For 13 crystals that contain bismuth, the formation energy and band gap given here come from rev-vdW-DF2 calculations run in Quantum ESPRESSO.

\begin{tabular}{lrr}
\hline
crystal & formation energy (eV/atom) & band gap (eV) \\
\hline
CuBiH4 (Cmmm) & 0.498 & 0.000 \\
AgBiNCl (R3m) & 0.082 & 0.733 \\
GeBiSbTe4 (Pm) & -0.137 & 0.290 \\
SiGeBi2Te6 (P31m) & -0.163 & 0.435 \\
Bi4Sb2Se3 (P-3m1) & -0.164 & 0.344 \\
ZnBi2Te4 (R-3m) & -0.204 & 0.000 \\
GeBi2P2I2 (R-3m) & -0.210 & 0.181 \\
Pb2Bi2Te5 (P-3m1) & -0.254 & 0.000 \\
InSnBiTe4 (R3m) & -0.260 & 0.000 \\
GaGe2BiSe5 (P3m1) & -0.300 & 0.000 \\
Bi6Te3Se4S2 (C2/m) & -0.318 & 0.686 \\
GeSnBi4S8 (C2/m) & -0.445 & 0.497 \\
Ca2Bi2Se5 (P-3m1) & -1.140 & 0.785 \\
\hline
\end{tabular}

In this set, formation energies and band gaps vary without any clear connection.